### Crystals that contain iodine: formation energy, volume per atom, band gap and density

The table lists the formation energy, volume per atom, band gap and density of 16 crystals that contain iodine. All values were calculated with PBEsol in Quantum ESPRESSO.

| crystal | structure | formation energy (eV/atom) | volume per atom (Å³) | band gap (eV) | density (g/cm³) |
|---|---|---|---|---|---|
| Li4ICl3 | Pm-3m | -1.692 | 19.0 | 5.3 | 2.85 |
| LiScI2N2 | P2_1/c | -0.875 | 27.0 | 0.0 | 3.42 |
| Rb4I3Cl | Pm-3m | -1.704 | 45.8 | 3.9 | 3.44 |
| Rb4I3Br | Pm-3m | -1.693 | 46.6 | 3.9 | 3.57 |
| Cs3NaI4 | Pm-3m | -1.571 | 51.6 | 3.2 | 3.74 |
| Ca6As2PI3 | C2/m | -1.517 | 29.4 | 1.4 | 3.78 |
| NaI | rock salt | -1.420 | 32.9 | 3.6 | 3.78 |
| Ca6As2I3Br3 | P-4m2 | -1.739 | 30.9 | 1.3 | 3.88 |
| CaI2 | Pnnm | -1.802 | 39.8 | 3.3 | 4.09 |
| Cs6I4O | R-3c | -1.570 | 48.1 | 2.1 | 4.15 |
| RbCaI3 | Pnma | -1.780 | 40.3 | 3.4 | 4.17 |
| Cs4ICl3 | Im-3m | -1.902 | 37.3 | 4.5 | 4.26 |
| Cs4I3Cl | Im-3m | -1.760 | 43.2 | 4.0 | 4.55 |
| Cs2GePbI6 | Fm-3m | -1.102 | 44.0 | 0.7 | 4.93 |
| RbPb2I5 | I4/mcm | -1.039 | 37.9 | 1.9 | 6.21 |
| La3C2I | P-3m1 | -0.502 | 24.3 | 0.0 | 6.46 |

Crystals with a higher formation energy mostly have a smaller band gap. This is a tendency, not a strict rule. Compare NaI with Ca6As2I3Br3. The formation energy of NaI is higher, -1.420 eV/atom against -1.739 eV/atom. But the band gap of NaI is larger, 3.6 eV against 1.3 eV. We see the same break with Li4ICl3 and CaI2. For Li4ICl3, the formation energy is -1.692 eV/atom. For CaI2, it is -1.802 eV/atom. So Li4ICl3 has the higher formation energy of the two. Still, its band gap is larger: 5.3 eV for Li4ICl3 and 3.3 eV for CaI2. With PBEsol, calculated band gaps usually come out too small compared with measurements.